The table lists the shear modulus and mean nearest-neighbour distance of 12 crystals that contain germanium. All values were calculated with MACE-MPA-0 in MACE.

| crystal | shear modulus (GPa) | mean nearest-neighbour distance (Å) |
|---|---|---|
| GeSn8C (Imm2) | 15.6 | 2.6303 |
| CrWSi2Ge2 (Amm2) | 127.0 | 2.5849 |
| Ge7Pb (I-42m) | 28.4 | 2.5120 |
| HfTi2Co3SiGe2 (Pm) | 75.3 | 2.4476 |
| Co3WSi3Ge (R3) | 89.5 | 2.3632 |
| Ni2SiGe (Pmn2_1) | 63.5 | 2.3164 |
| ZnGeSnO4 (Pmma) | 44.1 | 2.0671 |
| Si3GeC2 (Imm2) | 68.9 | 2.0007 |
| Ta2GeSnO8 (I-4) | 34.9 | 1.9384 |
| ZnGeN2 (R3m) | 76.5 | 1.8995 |
| Sc2HfGeO7 (Cm) | 42.7 | 1.8916 |
| Cu4SiGeO8 (I-4) | 21.8 | 1.7824 |

The shear modulus does not tell us much about the mean nearest-neighbour distance here.